The table lists the bulk modulus, shear modulus and elastic constant C44 of 16 crystals of two elements. All values were calculated with MACE-MPA-0+D3(BJ) in MACE 0.3.16.

```
crystal    structure  bulk modulus (GPa)  shear modulus (GPa)  C44 (GPa)
CdS         wurtzite               55.68                 11.3       10.1
Bi2Se3          R-3m               37.89                 16.1       17.2
TiO2          rutile              208.23                 99.8      110.5
CdSe        wurtzite               44.15                 11.6        9.6
GaSe          P6_3mc               37.25                 21.7       13.6
SiC      zinc blende              222.36                160.8      228.5
GeS2        P4_2/nmc               17.88                  9.6        2.0
InSe        P6_3/mmc               29.87                 14.2        8.1
ZnO      zinc blende              138.17                 39.7       64.9
BP          wurtzite              149.41                103.9       81.7
GeO2          P3_121               46.82                 28.0       32.9
GaSb        wurtzite               55.70                 27.0       23.0
AgH         wurtzite               98.86                 26.7       26.1
ZnO         wurtzite              140.89                 39.0       33.9
CsF        rock salt               24.03                 10.9        8.7
SiO2          P3_221               37.84                 42.4       56.4
```

As a rule, a higher shear modulus goes with a higher elastic constant C44 in this table. The tendency does not hold for InSe and CdS. The shear modulus of InSe is 14.2 GPa, that of CdS is 11.3 GPa. The elastic constant C44 of InSe is 8.1 GPa, that of CdS is 10.1 GPa, so it is lower for InSe. No crystal in the table has an elastic constant C44 above that of SiC, which is 228.5 GPa. No crystal has one below that of GeS2, which is 2.0 GPa.